We calculate mean nearest-neighbour distance and minimum direct gap for 10 crystals of space group Pmm2 with GFN1-xTB, using tblite, and list them below.

| crystal | mean nearest-neighbour distance (Å) | minimum direct gap (eV) |
|---|---|---|
| W3MoSe8 | 2.53 | 1.41 |
| W3MoSe4S4 | 2.47 | 1.35 |
| Si3Ge4Sn | 2.47 | 0.42 |
| SiGe | 2.45 | 0.28 |
| Si5Ge2PbC4 | 2.10 | 0.72 |
| B3AsP2 | 1.99 | 1.81 |
| Si3PbC4 | 1.95 | 2.32 |
| B4AsN3 | 1.64 | 2.41 |
| AlB3PN3 | 1.56 | 1.08 |
| SiC3 | 1.53 | 0.96 |

The mean nearest-neighbour distance is largest for W3MoSe8, at 2.53 Å, and smallest for SiC3, at 1.53 Å. Sorted by minimum direct gap, the crystals show no clear pattern in mean nearest-neighbour distance.